### Data set: surface energy and work function of films with (10-10) faces

This data set lists the surface energy and work function of 19 films with (10-10) faces. All values were calculated with PBE in GPAW.

| crystal | crystal structure | film | surface energy (J/m²) | work function (eV) |
|---|---|---|---|---|
| Mg2Zn(10-10) | P-62m | 18.5 Å | 0.660 | 3.54 |
| Ti4Al2CN(10-10) | P-3m1 | 7.9 Å | 2.493 | 3.90 |
| Hf2TiN3(10-10) | P-3m1 | 8.2 Å | 2.592 | 4.02 |
| MgAlAu2(10-10) | P6_3/mmc | 11.5 Å | 1.377 | 4.05 |
| TaAl(10-10) | R-3m | 5.9 Å | 1.941 | 4.11 |
| CuSn(10-10) | NiAs type | 3.6 Å | 0.609 | 4.28 |
| TaN(10-10) | P-62m | 7.6 Å | 2.667 | 4.30 |
| CuAuSn2(10-10) | P-3m1 | 3.7 Å | 0.514 | 4.33 |
| Ni2Ge3(10-10) | P-3m1 | 7.0 Å | 0.972 | 4.42 |
| AlNi(10-10) | R-3m | 3.9 Å | 1.572 | 4.45 |
| InTe(10-10) | NiAs type | 7.5 Å | 0.211 | 4.62 |
| WAs(10-10) | wurtzite | 5.2 Å | 0.564 | 4.72 |
| PtTe2(10-10) | CdI2 type | 10.5 Å | 0.504 | 4.87 |
| VP(10-10) | NiAs type | 5.4 Å | 1.563 | 4.89 |
| SiSnC2(10-10) | P6_3mc | 14.5 Å | 1.593 | 4.99 |
| MgCd2O3(10-10) | P-3m1 | 8.4 Å | 1.625 | 5.13 |
| LiC6(10-10) | P6/mmm | 11.2 Å | 3.857 | 5.25 |
| CuPt(10-10) | R-3m | 3.9 Å | 1.700 | 5.26 |
| Pt2B(10-10) | P6_3/mmc | 5.1 Å | 1.131 | 5.59 |

The largest work function in the table belongs to Pt2B(10-10) (5.59 eV), and the smallest to Mg2Zn(10-10) (3.54 eV). No consistent link between surface energy and work function is apparent in these data. Splitting the table, the 3 crystals that contain platinum average 5.24 eV in work function, and the remainder 4.44 eV.